Crystals that contain germanium: minimum direct gaps

This table gives the minimum direct gaps of 13 crystals that contain germanium. The values come from LDA calculations run in CP2K. Before these calculations, all structures were relaxed with PBEsol. Unlike the other columns, the mean atomic mass is fixed by the formula.

| crystal | structure | mean atomic mass (u) | minimum direct gap (eV) |
|---|---|---|---|
| GeCN2O | P2_1 | 25.7 | 4.055 |
| Si9Ge | Cm | 32.5 | 0.903 |
| SiGe | R-3m | 50.4 | 0.463 |
| Mg2SiGeO6 | R3 | 24.5 | 4.675 |
| Si5GeN8 | Cc | 23.2 | 4.438 |
| MgGe2PbN4 | Cm | 54.1 | 1.155 |
| SiGe5Sn3C9 | P31m | 47.5 | 1.940 |
| In2SiGeO7 | Cm | 40.2 | 2.338 |
| Mg3In2GeO8 | Cm | 35.9 | 1.847 |
| Si2GeSn3N8 | Imm2 | 42.6 | 1.019 |
| Si3GeSn2N8 | Pm | 36.2 | 2.186 |
| Ge2N2O | Cmc2_1 | 37.9 | 2.898 |
| Al2SiGeO7 | Cm | 24.2 | 3.584 |

- The minimum direct gap ranges from 0.463 eV for SiGe to 4.675 eV for Mg2SiGeO6.
- The minimum direct gap and the mean atomic mass tend to move in opposite directions. Where the minimum direct gap is larger, the mean atomic mass is mostly lower.
- SiGe5Sn3C9 and Si9Ge go against this tendency. SiGe5Sn3C9 has the larger minimum direct gap of the two (1.940 eV against 0.903 eV). Yet its mean atomic mass is higher (47.5 u against 32.5 u).
- Another exception is the pair of In2SiGeO7 and Mg3In2GeO8. In2SiGeO7 has the larger minimum direct gap, with 2.338 eV against 1.847 eV. Yet the mean atomic mass of In2SiGeO7 is higher, with 40.2 u against 35.9 u.
- For the 6 crystals that contain oxygen, the minimum direct gap averages 3.233 eV. For all others it averages 1.729 eV.